# Values of density, mean nearest-neighbour distance and density of states near the Fermi level for crystals of space group P3m1

Values of density, mean nearest-neighbour distance and density of states near the Fermi level are given for 20 crystals of space group P3m1. They were obtained from LDA calculations run in Quantum ESPRESSO. The column of mean atomic mass is obtained directly from the composition.

| crystal | mean atomic mass (u) | density (g/cm³) | mean nearest-neighbour distance (Å) | DOS within 0.2 eV of the Fermi level (states/eV per atom) |
|---|---|---|---|---|
| AlB3P4 | 23 | 2.89 | 2.000 | 0.134 |
| Al3SbN2 | 38 | 4.31 | 2.022 | 0.201 |
| SiSn | 73 | 4.67 | 2.497 | 0.176 |
| NiPdRuSi6 | 48 | 5.63 | 2.364 | 0.251 |
| B2SbN | 39 | 5.68 | 1.767 | 0.244 |
| HfMoTeS3 | 83 | 6.94 | 2.510 | 0.604 |
| WMoSi2C4 | 48 | 7.13 | 1.905 | 0.391 |
| NbCrGe | 73 | 8.03 | 2.498 | 0.724 |
| TiMo3CN3 | 49 | 8.39 | 2.132 | 0.298 |
| TaWTeS3 | 98 | 8.64 | 2.482 | 0.530 |
| ZrHfAlN3 | 56 | 9.06 | 2.123 | 0.154 |
| ZrHfSiN3 | 57 | 9.36 | 2.058 | 0.324 |
| ZrHfTiN3 | 60 | 9.41 | 2.172 | 0.327 |
| HfMoSi | 101 | 9.88 | 2.510 | 0.516 |
| Re2Se3S | 107 | 9.90 | 2.462 | 0.665 |
| Re2Te2SeS | 123 | 10.07 | 2.523 | 0.768 |
| TaNbGe | 115 | 11.06 | 2.598 | 0.516 |
| HfMoC | 95 | 11.71 | 2.154 | 0.689 |
| HfTiTaN3 | 75 | 12.21 | 2.152 | 0.364 |
| CoIrRu | 117 | 15.63 | 2.530 | 1.213 |

- Crystals with a higher mean atomic mass tend to have a larger mean nearest-neighbour distance.
- Counter to this, Re2Se3S combines a higher mean atomic mass than HfMoTeS3 (107 u against 83 u) with a smaller mean nearest-neighbour distance (2.462 Å against 2.510 Å).
- The mean nearest-neighbour distance ranges from 1.767 Å for B2SbN to 2.598 Å for TaNbGe.

The volumes obtained with LDA usually fall slightly below measured volumes, which makes the densities slightly too high.